Table of density of states near the Fermi level, work function and surface energy for films that contain silicon

For 6 films that contain silicon, the density of states near the Fermi level, work function and surface energy were calculated with PBEsol using Quantum ESPRESSO 7.5, and the results are given in the following table.

```
crystal,crystal structure,film,DOS within 0.2 eV of the Fermi level (states/eV per atom),work function (eV),surface energy (J/m²)
Nb4CoSi(101),P4/mcc,3.9 Å,1.07,4.26,2.61
TaWSi4(100),Cmmm,4.6 Å,0.83,4.50,2.37
TiCoNiSi2(100),I-4m2,3.6 Å,0.80,4.39,2.33
Co2NiSi6(100),I4/mmm,7.5 Å,0.52,5.08,1.88
CoSi2(110),P4/mmm,7.6 Å,0.40,4.79,1.35
NiPdSi2(001),P2_1/m,17.5 Å,0.37,4.65,1.93
```

On the whole, where the density of states near the Fermi level was higher, the surface energy was higher too. This tendency did not hold for Co2NiSi6(100) and NiPdSi2(001). Although Co2NiSi6(100) had the higher density of states near the Fermi level (0.52 states/eV per atom against 0.37 states/eV per atom), its surface energy of 1.88 J/m² was lower than the 1.93 J/m² of NiPdSi2(001).